# Calculated outward shift of the neighbours and maximum gap near the Fermi level of point defects in crystals that contain silicon

The data set covers 18 point defects in crystals that contain silicon. For each of them it gives the outward shift of the neighbours and maximum gap near the Fermi level, calculated with r2SCAN using VASP 6.6.1.

```
crystal    crystal structure                                             defect  mean outward shift of neighbours (Å)  max. gap near the Fermi level (eV)
Hf2SiGeO8                I-4         O vacancy (next to 1 Si), cell of 23 atoms                                 -0.20                               2.852
Li2SiO3               Cmc2_1          O vacancy (2-fold site), cell of 35 atoms                                 -0.20                               5.325
Si5GeSn2                Cmm2                Si-on-Sn antisite, cell of 32 atoms                                 -0.17                               0.421
Si3Sn                   Cmcm                Si-on-Sn antisite, cell of 32 atoms                                 -0.16                               0.495
SiGeSnN4                  Pm  Si-on-Ge antisite (site 2 of 2), cell of 28 atoms                                 -0.09                               2.227
Si8Ge7C                   C2  Si-on-Ge antisite (site 2 of 4), cell of 32 atoms                                 -0.04                               0.563
Si4Ge                   Imma                Si-on-Ge antisite, cell of 30 atoms                                 -0.03                               0.682
Si4SnC5                   Cm          C vacancy (site 3 of 5), cell of 29 atoms                                 -0.03                               0.985
SiGeSn2                P-4m2                Si-on-Ge antisite, cell of 32 atoms                                 -0.03                               0.265
SrSi2                 P4_132                       Si vacancy, cell of 23 atoms                                 -0.01                               0.204
SiGe                      Cm  Ge-on-Si antisite (site 1 of 5), cell of 30 atoms                                  0.04                               0.734
Mg4SiGeO8               P3m1         Mg vacancy (site 2 of 2), cell of 27 atoms                                  0.07                               4.170
CdSi2SnO6               C2/c                Si-on-Cd antisite, cell of 40 atoms                                  0.08                               2.393
Al2SiO5                 Pnma         Al vacancy (4-fold site), cell of 31 atoms                                  0.11                               4.451
Si14GeSn               P-4m2  Sn-on-Si antisite (site 1 of 4), cell of 32 atoms                                  0.17                               0.417
Si5GeN8                  I-4         Si vacancy (site 2 of 2), cell of 27 atoms                                  0.18                               2.446
Si7SnC8                   Pm         Si vacancy (site 4 of 7), cell of 31 atoms                                  0.25                               1.304
Zr3SiO8                P-43m                       Si vacancy, cell of 47 atoms                                  0.29                               2.905
```

In this table, maximum gap near the Fermi level and outward shift of the neighbours show no clear relation. With maximum gap near the Fermi level values of 0.421 eV and 0.417 eV, the Si-on-Sn antisite in Si5GeSn2 and the Sn-on-Si antisite in Si14GeSn are almost alike in this respect. Their outward shift of the neighbours, however, differs clearly, at -0.17 Å and 0.17 Å.